The following values of the change in volume per atom, density of states near the Fermi level, distance to the site's neighbours and maximum atomic spin moment refer to 15 point defects in crystals that contain cobalt and were obtained from PBEsol calculations performed with Quantum ESPRESSO.

| crystal | crystal structure | defect | change in volume (%) | DOS within 0.4 eV of the Fermi level (states/eV per atom) | mean distance to neighbours (Å) | max. spin moment of an atom (μB) |
|---|---|---|---|---|---|---|
| Al2CoIr | P4/mmm | 25% Au | 4.53 | 0.39 | 2.61 | 0.55 |
| MnBe2Co | Heusler | Ni-doped, cell of 32 atoms | 0.20 | 0.41 | 2.27 | 2.47 |
| Al2Co | CdI2 type | 25% Ga | 0.26 | 0.64 | 2.45 | 0.58 |
| CaCo2As2 | I4/mmm | Cu-doped, cell of 25 atoms | 0.74 | 0.67 | 2.37 | 0.64 |
| CdCoO2 | R-3m | 25% Ga | -2.30 | 0.68 | 2.07 | 2.44 |
| TaCo6W | P-6m2 | 16.7% Pt | 6.62 | 0.78 | 2.59 | 0.54 |
| CoCu2 | I4/mmm | 25% Fe | 0.02 | 0.78 | 2.49 | 2.55 |
| FeCoNiPt | Pmmm | 25% Al | 1.47 | 0.82 | 2.61 | 2.86 |
| Fe2Co3Ni3 | P-4m2 | 16.7% Pd | 3.14 | 0.83 | 2.53 | 2.81 |
| ZrVCoSi2 | I-4m2 | 10% Ge | 0.61 | 0.85 | 2.39 | 0.89 |
| Fe3CoNiPt | P4mm | 16.7% Al | 1.04 | 0.87 | 2.59 | 2.85 |
| MnCo | CsCl type | Pt-doped, cell of 32 atoms | 2.08 | 0.89 | 2.52 | 2.71 |
| Co2B | I4/mcm | 25% Pd | 10.17 | 1.04 | 2.52 | 1.08 |
| CoPt | R-3m | 25% Zn | 1.97 | 1.09 | 2.66 | 1.85 |
| ZrCo2 | cubic Laves | Ir-doped, cell of 24 atoms | 1.59 | 1.23 | 2.47 | 0.01 |

- Crystals with a larger distance to the site's neighbours tend, on the whole, to have a larger change in volume per atom as well.
- An exception is FeCoNiPt with 25% Al compared with Co2B with 25% Pd: its distance to the site's neighbours is larger, 2.61 Å against 2.52 Å, yet its change in volume per atom, 1.47 %, is smaller than the 10.17 % of Co2B with 25% Pd.
- Of all entries, the change in volume per atom is largest for Co2B with 25% Pd and smallest for CdCoO2 with 25% Ga, the values being 10.17 % and -2.30 % respectively.